Computed formation energy and mean nearest-neighbour distance of crystals of space group C2/m

The values of formation energy and mean nearest-neighbour distance in the table come from PBEsol calculations in VASP on 12 crystals of space group C2/m.

```
crystal,formation energy (eV/atom),mean nearest-neighbour distance (Å)
Ni3Bi4,-0.017,2.6893
Nb2W3,-0.068,2.7475
Zn6SeS5,-0.516,2.4805
Al5NiCu2Rh2,-0.582,2.4547
WMo5N6,-0.598,2.1553
HfW3N4,-0.725,2.1816
Sr2HfSnN4,-0.942,2.3267
LaGa2Ag3O6,-1.552,2.0600
Ti3CN2,-1.637,2.1073
Pb2OF5,-1.826,2.1134
Y3Sc4N7,-1.952,2.2770
Mg2Zn2SiSnO8,-2.153,1.9039
```

The mean nearest-neighbour distance ranges from 1.9039 Å for Mg2Zn2SiSnO8 to 2.7475 Å for Nb2W3. Crystals with a larger mean nearest-neighbour distance mostly have a higher formation energy as well. An exception is Y3Sc4N7, whose mean nearest-neighbour distance of 2.2770 Å is larger than that of LaGa2Ag3O6 (2.0600 Å), while its formation energy, -1.952 eV/atom, is lower than that of LaGa2Ag3O6, -1.552 eV/atom.